Crystals that contain ruthenium compared by formation energy, degree of spin polarisation near the Fermi level and net spin moment per atom

Below are formation energy, degree of spin polarisation near the Fermi level and net spin moment per atom for 10 crystals that contain ruthenium. All values come from PBEsol calculations run in the unnamed code.

| crystal | structure | formation energy (eV/atom) | degree of spin polarisation (%) | net moment per atom (μB) |
|---|---|---|---|---|
| Ti4NiRu5 | P4/mmm | −0.51 | 12.63 | 0.13 |
| ScAl2RuO6 | R3 | −2.52 | 99.48 | 0.10 |
| FeNi3PtRu3 | P-4m2 | 0.06 | 6.03 | 0.32 |
| CoRu | Pm | 0.17 | 9.26 | 0.43 |
| ScRuBi2O6 | P4/mmm | −1.50 | 23.45 | 0.11 |
| Ba2SrRuS6 | R-3 | −1.17 | 11.49 | 0.28 |
| SrRu2PbO6 | I-42m | −1.44 | 24.88 | 0.29 |
| Fe2Ni3Ru3 | Pmmm | 0.10 | 2.30 | 0.77 |
| Ni6PtRu | Pmm2 | 0.05 | 28.83 | 0.58 |
| Fe2CoRu | P4/mmm | 0.12 | 11.41 | 1.84 |

A higher formation energy tends to come with a lower degree of spin polarisation near the Fermi level. CoRu and Fe2Ni3Ru3 go against this. CoRu has the higher formation energy (0.17 eV/atom against 0.10 eV/atom), yet its degree of spin polarisation near the Fermi level, 9.26 %, is higher than that of Fe2Ni3Ru3, 2.30 %. The tendency likewise fails for Ni6PtRu and ScRuBi2O6. With 0.05 eV/atom against −1.50 eV/atom, Ni6PtRu has the higher formation energy, while its degree of spin polarisation near the Fermi level (28.83 %) is higher than that of ScRuBi2O6 (23.45 %). Splitting the table by whether the crystals contain oxygen gives a mean degree of spin polarisation near the Fermi level of 49.27 % for those 3 and 11.71 % for the others. At 99.48 %, the degree of spin polarisation near the Fermi level of ScAl2RuO6 is the highest in the table. At 2.30 %, that of Fe2Ni3Ru3 is the lowest.

Whether every crystal listed here can actually be made is not settled by these calculations. Some of them are known only on paper.